Calculations with PET-OMAD-S+D3(BJ) in UPET provided the longitudinal speed of sound and formation energy of 8 crystals of space group Cm, which are presented in the following table. Calculations of this kind do not establish whether all of these crystals can be made, and some of them exist only on paper.

```
crystal	longitudinal speed of sound (km/s)	formation energy (eV/atom)
ZnCd3Se4	3.68	-0.497
Sc2Al3GaN6	9.79	-1.434
Al5InP6	6.84	-0.449
AlGa5N6	7.57	-0.826
AlInBN3	7.90	-0.747
YSc3InN5	7.94	-1.693
AlGaInSb3	3.94	-0.023
Al5GaP4N2	7.59	-0.588
```

In the majority of cases, the crystals of higher longitudinal speed of sound are those of lower formation energy. Sc2Al3GaN6 and YSc3InN5 go against this tendency. Sc2Al3GaN6 has the higher longitudinal speed of sound of the two (9.79 km/s against 7.94 km/s). Yet its formation energy is higher: −1.434 eV/atom against −1.693 eV/atom. Among the crystals in the table, Sc2Al3GaN6 has the highest longitudinal speed of sound, at 9.79 km/s, and ZnCd3Se4 has the lowest longitudinal speed of sound, at 3.68 km/s. Averaged over the 5 crystals that contain nitrogen, the longitudinal speed of sound is 8.16 km/s. The remaining crystals average 4.82 km/s. AlInBN3 and YSc3InN5 have nearly the same longitudinal speed of sound (7.90 km/s and 7.94 km/s), yet their formation energy values differ clearly, at −0.747 eV/atom against −1.693 eV/atom.